Crystals of space group I4/mcm: formation energy, density and mean nearest-neighbour distance

We calculated the formation energy, density and mean nearest-neighbour distance of 8 crystals of space group I4/mcm. The method was PBEsol, and the program was VASP 6.6.1.

| crystal | formation energy (eV/atom) | density (g/cm³) | mean nearest-neighbour distance (Å) |
|---|---|---|---|
| Th2GaH4 | -0.5929 | 9.91 | 2.196 |
| Ca5Si3 | -0.5179 | 2.27 | 2.899 |
| ZnPbSe2 | -0.4749 | 7.86 | 2.669 |
| RuSn2 | -0.1911 | 9.74 | 2.776 |
| CsN3 | 0.9514 | 2.03 | 1.717 |
| RbN3 | 1.1151 | 1.64 | 1.728 |
| KN3 | 1.1651 | 1.18 | 1.724 |
| NaN3 | 1.2195 | 1.35 | 1.704 |

The formation energy of NaN3 is the highest in this set, at 1.2195 eV/atom. At the other end, Th2GaH4 has a formation energy of -0.5929 eV/atom. Formation energy and density tend to move in opposite directions. Where the formation energy is higher, the density is usually lower. An example against the trend is RuSn2. Its formation energy of -0.1911 eV/atom exceeds the -0.5179 eV/atom of Ca5Si3. Its density of 9.74 g/cm³ is nonetheless higher than that of Ca5Si3, which is 2.27 g/cm³. The mean formation energy is 1.1128 eV/atom for the 4 crystals that contain nitrogen. It is -0.4442 eV/atom for all other crystals listed.